## Crystals of space group P-6m2 that contain oxygen: formation energy and bulk modulus

The values in the table are not measured but calculated: formation energy and bulk modulus for 12 crystals of space group P-6m2 that contain oxygen, obtained with SevenNet-l3i5 in SevenNet.

| crystal | formation energy (eV/atom) | bulk modulus (GPa) |
|---|---|---|
| Sc2AlInO6 | −2.804 | 168.2 |
| Y2AlGaO6 | −2.962 | 166.4 |
| Y2ScAlO6 | −3.374 | 161.2 |
| Al2CuAgO4 | −2.017 | 157.1 |
| HfZnIn2O6 | −1.925 | 146.5 |
| LuY2ScO6 | −3.540 | 145.9 |
| ScGaCu2O4 | −1.831 | 144.1 |
| Al2TlCuO4 | −2.012 | 143.6 |
| Al2CuHgO4 | −1.974 | 134.4 |
| Sc2CdSnO6 | −2.212 | 126.1 |
| HfIn2CdO6 | −1.803 | 118.0 |
| In2CO | −0.190 | 112.3 |

The highest formation energy in the table is that of In2CO, at −0.190 eV/atom. At the other end stands LuY2ScO6, with −3.540 eV/atom. Crystals with a higher bulk modulus mostly have a lower formation energy. A case that runs against it is HfZnIn2O6, whose bulk modulus of 146.5 GPa exceeds the 126.1 GPa of Sc2CdSnO6, while its formation energy of −1.925 eV/atom is higher than the value for Sc2CdSnO6, −2.212 eV/atom. The trend also fails for Sc2AlInO6 and LuY2ScO6: Sc2AlInO6 has the higher bulk modulus of the two (168.2 GPa against 145.9 GPa), but its formation energy is higher, −2.804 eV/atom compared with −3.540 eV/atom for LuY2ScO6. A mean formation energy of −3.292 eV/atom is found for the 3 crystals that contain yttrium, and one of −1.863 eV/atom for the rest. Look at HfZnIn2O6 (bulk modulus 146.5 GPa, formation energy −1.925 eV/atom) and LuY2ScO6 (bulk modulus 145.9 GPa, formation energy −3.540 eV/atom): close in the one, clearly apart in the other.